Listed here are 9 titanium-doped crystals with their distance to the site's neighbours and substitution energy, calculated with PET-OMat-S+D3(BJ) in UPET 0.3.1.

```json
[
  {"crystal": "LuYO3", "crystal structure": "P3m1", "defect": "Ti-doped, cell of 30 atoms", "mean distance to neighbours (Å)": 2.321, "substitution energy (eV)": 2.46},
  {"crystal": "In2Si2O7", "crystal structure": "C2/m", "defect": "Ti-doped, cell of 44 atoms", "mean distance to neighbours (Å)": 2.013, "substitution energy (eV)": -3.04},
  {"crystal": "YAl2N3", "crystal structure": "P-3m1", "defect": "Ti-doped, cell of 24 atoms", "mean distance to neighbours (Å)": 2.119, "substitution energy (eV)": -0.89},
  {"crystal": "Bi4Sb2Te9", "crystal structure": "–", "defect": "Ti-doped, sheet, cell of 30 atoms", "mean distance to neighbours (Å)": 2.844, "substitution energy (eV)": -1.06},
  {"crystal": "GaAl3N4", "crystal structure": "Pm-3m", "defect": "Ti-doped, cell of 32 atoms", "mean distance to neighbours (Å)": 2.036, "substitution energy (eV)": -2.25},
  {"crystal": "KNaTaNbO6", "crystal structure": "Pmmm", "defect": "Ti-doped, cell of 40 atoms", "mean distance to neighbours (Å)": 1.985, "substitution energy (eV)": 0.30},
  {"crystal": "Zr2HfS6", "crystal structure": "P-3m1", "defect": "Ti-doped, cell of 36 atoms", "mean distance to neighbours (Å)": 2.461, "substitution energy (eV)": 1.14},
  {"crystal": "BiIO", "crystal structure": "P4/nmm", "defect": "Ti-doped, cell of 24 atoms", "mean distance to neighbours (Å)": 1.984, "substitution energy (eV)": -2.14},
  {"crystal": "ZrO2", "crystal structure": "P4_2/nmc", "defect": "Ti-doped, cell of 24 atoms", "mean distance to neighbours (Å)": 1.881, "substitution energy (eV)": 1.53}
]
```

Of all entries, Ti-doped Bi4Sb2Te9 has the largest distance to the site's neighbours (2.844 Å). Ti-doped ZrO2 has the smallest (1.881 Å). The distance to the site's neighbours shows no clear trend with the substitution energy. The 5 crystals that contain oxygen have a mean distance to the site's neighbours of 2.037 Å. The others have a mean of 2.365 Å.

We consider neutral defects only. The energies assume that atoms are exchanged with the pure elements.